Films that contain titanium: work function and density of states near the Fermi level

The table below lists the work function and density of states near the Fermi level of 13 films that contain titanium, all calculated with r2SCAN in VASP 6.6.1. Before these calculations, the structures had been relaxed with a different method, PBE.

```
crystal          crystal structure                     film  work function (eV)  DOS within 0.2 eV of the Fermi level (states/eV per atom)
Zr3Ti2VC6(010)                C2/m                   14.3 Å                 3.2                                                        0.3
TiSiGe(110)                   F222                    4.3 Å                 3.9                                                        0.4
Ti2GaAs3(11-20)              P-6m2                    5.4 Å                 4.7                                                        0.4
ZrTiSi2(100)                Pmn2_1                    5.6 Å                 3.9                                                        0.5
TiGe2(010)                    Fddd                   10.8 Å                 4.7                                                        0.5
TiAl4(100)                       –  11 Å, Al at the surface                 4.5                                                        0.5
TiNbN2(11-20)                 P3m1                    8.0 Å                 3.5                                                        0.5
HfTiMo2Si4(100)                  –   8 Å, Hf at the surface                 4.0                                                        0.6
TiH2(111)                 fluorite                    5.1 Å                 4.1                                                        0.6
TiRu(110)                CsCl type                    6.5 Å                 4.6                                                        0.7
TiWSi2(010)                  P-6m2                    7.4 Å                 3.9                                                        0.8
TiNi(100)                     Cmcm                   11.2 Å                 3.1                                                        0.8
TiMo2(010)                    Fmmm                    6.9 Å                 4.7                                                        1.3
```

In this table I can't see any clear relation between density of states near the Fermi level and work function.